We calculated the Debye temperature and formation energy of 11 crystals that contain indium with PET-MAD-S 1.6, using UPET 0.3.1, and collect the results in the table below.

```
crystal      structure  elastic Debye temperature (K)  formation energy (eV/atom)
In5Ag4Sn3           Cm                          163.2                       0.011
InPt3       Cu3Au type                          249.2                      −0.440
In5Sb2As3         Imm2                          213.3                      −0.308
In7Sb6As           R3m                          200.5                      −0.248
Sc6GaInN8         Fmm2                          561.0                      −1.616
AlGaIn4P6         P3m1                          329.1                      −0.423
YSc4InN6          P2/m                          717.5                      −1.783
GaIn3Te4          Cmmm                          178.1                      −0.360
InP        zinc blende                          283.7                      −0.374
Y3Al2InN6         P3m1                          423.6                      −1.259
InAs         rock salt                          245.1                      −0.141
```

- A higher Debye temperature is, for most of the crystals, accompanied by a lower formation energy.
- Comparing InAs and GaIn3Te4 shows a deviation from this behaviour, since InAs combines a higher Debye temperature (245.1 K against 178.1 K) with a formation energy that is higher (−0.141 eV/atom against −0.360 eV/atom).
- With a Debye temperature of 717.5 K, YSc4InN6 stands at the upper end of the range, while In5Ag4Sn3, at 163.2 K, marks the lower end.
- A mean Debye temperature of 567.4 K is found for the 3 crystals that contain nitrogen, and one of 232.8 K for all others.

The calculations leave open whether all of the crystals considered can be made, as some of them exist only on paper.